**Calculated elastic constant C11 and bulk modulus for crystals that contain oxygen**

This table covers 15 crystals that contain oxygen. Its columns hold the elastic constant C11 and bulk modulus, which we obtain from SevenNet-0 calculations in SevenNet.

| crystal | structure | C11 (GPa) | bulk modulus (GPa) |
|---|---|---|---|
| RbKSn2O3 | R-3m | 64.0 | 19 |
| Ba2NbInO6 | P4/mmm | 251.9 | 128 |
| ZrSnPb2O6 | P4/mmm | 251.2 | 155 |
| ScInCu2O4 | P312 | 170.4 | 129 |
| InAg5AsO6 | P312 | 162.9 | 114 |
| TaInSi2O8 | I-4m2 | 374.6 | 215 |
| BaAl2SnO6 | P4/mmm | 187.1 | 171 |
| TiZnO3 | R-3c | 365.8 | 201 |
| K2NbBiO6 | P4/mmm | 260.3 | 109 |
| HfO2 | rutile | 245.7 | 195 |
| ZnSiO3 | R32 | 306.0 | 193 |
| Sr2HfPbO6 | Fm-3m | 255.5 | 134 |
| Ni2O3 | R-3c | 167.3 | 132 |
| Sr3HfSn2O9 | P4/mmm | 284.9 | 147 |
| TlAgO2 | R-3m | 104.6 | 82 |

- The bulk modulus is highest for TaInSi2O8 and lowest for RbKSn2O3: 215 GPa against 19 GPa.
- On the whole, the crystals with the higher elastic constant C11 also have the higher bulk modulus.
- Compare K2NbBiO6 and BaAl2SnO6. The elastic constant C11 of K2NbBiO6 is higher, 260.3 GPa against 187.1 GPa, but its bulk modulus is lower: 109 GPa against 171 GPa.
- Likewise, Sr3HfSn2O9 has a higher elastic constant C11 than HfO2 (284.9 GPa against 245.7 GPa), and still its bulk modulus of 147 GPa is lower than the 195 GPa we compute for HfO2.